We tabulate the maximum shift of a host atom and outward shift of the neighbours for 11 germanium vacancies. Every entry was calculated. The method is PBEsol, and the program is GPAW.

```
crystal      crystal structure                                                                                defect  max. shift of a host atom (Å)  mean outward shift of neighbours (Å)
Li2CdGe                Heusler                                                          Ge vacancy, cell of 31 atoms                           0.09                                -0.026
SiGe                    P6_3mc                                            Ge vacancy (site 1 of 2), cell of 31 atoms                           0.33                                -0.305
Ge4TeSeS2                    –                            Ge vacancy (next to 2 S and 1 Te), sheet, cell of 31 atoms                           0.36                                 0.280
SiGe5                   C222_1                                            Ge vacancy (site 2 of 4), cell of 23 atoms                           0.41                                -0.329
Si5Ge4Sn3C4               P3m1                                            Ge vacancy (site 4 of 4), cell of 47 atoms                           0.43                                -0.362
Si2Ge                    P-3m1                  Ge vacancy, +1% biaxial strain in the (0001) plane, cell of 23 atoms                           0.45                                -0.222
Si7Ge5                    P3m1                                            Ge vacancy (site 1 of 5), cell of 35 atoms                           0.46                                -0.417
Si3Ge7                    Imm2                                            Ge vacancy (site 3 of 4), cell of 29 atoms                           0.48                                -0.422
Si7Ge3                     R3m                                            Ge vacancy (site 3 of 3), cell of 29 atoms                           0.50                                -0.395
Si2Ge3C                   Imm2                                           Ge vacancy (next to 4 Si), cell of 29 atoms                           0.55                                -0.385
SiGe5Sn2                  P3m1  Ge vacancy (site 1 of 5), −2.4% biaxial strain in the (0001) plane, cell of 31 atoms                           1.98                                -0.593
```

The largest maximum shift of a host atom belongs to the Ge vacancy in SiGe5Sn2, with 1.98 Å. The smallest belongs to the Ge vacancy in Li2CdGe, with 0.09 Å. The outward shift of the neighbours mostly falls as the maximum shift of a host atom grows. A few crystals may break this pattern. An exception: the Ge vacancy in Si2Ge has a maximum shift of a host atom of 0.45 Å, above the 0.41 Å of the Ge vacancy in SiGe5. Its outward shift of the neighbours, -0.222 Å, is larger than the -0.329 Å of the Ge vacancy in SiGe5. Another exception follows from the Ge vacancy in Si2Ge3C and the Ge vacancy in Si7Ge5. For the Ge vacancy in Si2Ge3C, the maximum shift of a host atom is 0.55 Å. For the Ge vacancy in Si7Ge5, it is 0.46 Å. So the Ge vacancy in Si2Ge3C has the larger maximum shift of a host atom. The outward shift of the neighbours of the Ge vacancy in Si2Ge3C, however, is larger: -0.385 Å against -0.417 Å.